Calculated maximum atomic spin moments are tabulated for 9 crystals that contain oxygen. Calculations were done with AM05 in SIESTA. Structures were relaxed beforehand with r2SCAN, not with the method used here. The mean atomic mass is not a calculated result. It follows from the formula.

```
crystal,max. spin moment of an atom (μB),mean atomic mass (u)
Ca2LaRuO6 (R-3),1.9,41.61
Hf2NbVO8 (I-4),1.8,52.40
TiV3O8 (C222),1.0,27.39
TaRuPb2O6 (P4/mmm),0.5,79.24
TiMnO3 (R-3),4.2,30.16
Zr2NbVO8 (I-4),1.7,37.86
VO2 (P4_2/mnm),1.0,27.65
VO2 (I4_1/amd),1.0,27.65
HfV3O8 (C2/m),1.0,38.28
```

TiMnO3 has the largest maximum atomic spin moment in the table, at 4.2 μB. TaRuPb2O6 has the smallest, at 0.5 μB. No clear relation between the maximum atomic spin moment and the mean atomic mass is seen in this table. The 6 crystals that contain vanadium have a mean maximum atomic spin moment of 1.2 μB, the others a mean of 2.2 μB.